The values of minimum direct gap, lattice parameter a and density in this table are calculated, not measured. They come from PBEsol+D3(BJ) runs in SIESTA for 10 crystals of space group P-6m2. The mean atomic mass is given for reference. It follows from the formula alone.

```
crystal   minimum direct gap (eV)  a (Å)  mean atomic mass (u)  density (g/cm³)
Ca2BrCl3                      4.2  4.662                    44             2.21
Mg2BrCl3                      2.7  4.312                    39             2.46
NaCdCO3F                      2.3  4.948                    31             3.96
KCdCO3F                       2.1  4.998                    33             4.02
RbCdCO3F                      1.9  5.034                    40             4.62
CsCdCO3F                      1.6  5.073                    46             5.07
Cd2BrCl3                      0.8  4.490                    69             3.82
Zn2BrCl3                      0.7  4.197                    53             3.57
Cd2SeS                        0.3  3.855                    84             6.72
Ga2TeSe                       0.2  3.898                    87             5.49
```

The largest minimum direct gap here is 4.2 eV, for Ca2BrCl3. The smallest is 0.2 eV, for Ga2TeSe. A higher mean atomic mass usually goes with a smaller minimum direct gap here. This is a tendency, not a strict rule. Compare Ca2BrCl3 with KCdCO3F. The mean atomic mass of Ca2BrCl3 is higher, at 44 u versus 33 u. Its minimum direct gap, at 4.2 eV versus 2.1 eV, is larger all the same. Along NaCdCO3F 2.3 eV, KCdCO3F 2.1 eV, RbCdCO3F 1.9 eV, CsCdCO3F 1.6 eV, only one element changes, each time to the next one down its group. The minimum direct gap drops with each step.